**Outward shift of the neighbours and maximum gap near the Fermi level of point defects in crystals that contain oxygen: calculated values**

The table lists the outward shift of the neighbours and maximum gap near the Fermi level of 6 point defects in crystals that contain oxygen. I calculated all values with PBE+D3 in SIESTA.

| crystal | crystal structure | defect | mean outward shift of neighbours (Å) | max. gap near the Fermi level (eV) |
|---|---|---|---|---|
| GeSn3O8 | Immm | Sn vacancy (site 2 of 2), cell of 23 atoms | 0.02 | 0.301 |
| Na3Cu5O4 | Cm | Cu-on-Na antisite (10-fold site), cell of 24 atoms | -0.31 | 0.644 |
| GeSnO4 | I-4m2 | O vacancy (next to 1 Ge and 2 Sn), cell of 29 atoms | -0.18 | 1.116 |
| MgZn3O4 | P3m1 | O vacancy (site 2 of 4), cell of 31 atoms | -0.11 | 1.235 |
| MgZn2O3 | P6_3mc | Zn vacancy (site 1 of 2), cell of 35 atoms | 0.21 | 1.440 |
| ZnO | wurtzite | O vacancy, cell of 35 atoms | -0.26 | 1.956 |

I see no clear connection between the outward shift of the neighbours and the maximum gap near the Fermi level of these crystals. The maximum gap near the Fermi level is largest for the O vacancy in ZnO (1.956 eV) and smallest for the Sn vacancy in GeSn3O8 (0.301 eV). For the crystals that contain zinc, 3 in all, the mean maximum gap near the Fermi level comes to 1.544 eV, against 0.687 eV for the remaining ones.